Calculated values of band gaps for 8 crystals that contain tantalum are collected in the table. The calculations used PBEsol in the unnamed plane-wave code. Mean atomic masses are taken from the formula and are not results of the calculations.

```
crystal            band gap (eV)  mean atomic mass (u)
TaZn2N3 (Cmc2_1)             2.2                  59.0
K4TaNb3O12 (Cmmm)            1.6                  40.4
TaN (I4_1md)                 0.7                  97.5
TaCuN2 (R-3m)                0.4                  68.1
TaN (P-62m)                  0.0                  97.5
TaN (P-6m2)                  0.0                  97.5
TaTe (Imm2)                  0.0                 154.3
TaGe2 (P6_222)               0.0                 108.7
```

As a rule, a higher mean atomic mass goes with a smaller band gap in this table. TaZn2N3 runs against this: its mean atomic mass is higher than that of K4TaNb3O12 (59.0 u against 40.4 u), yet its band gap, 2.2 eV, is larger than the 1.6 eV of K4TaNb3O12.

Usually the band gaps from PBEsol fall below the measured ones.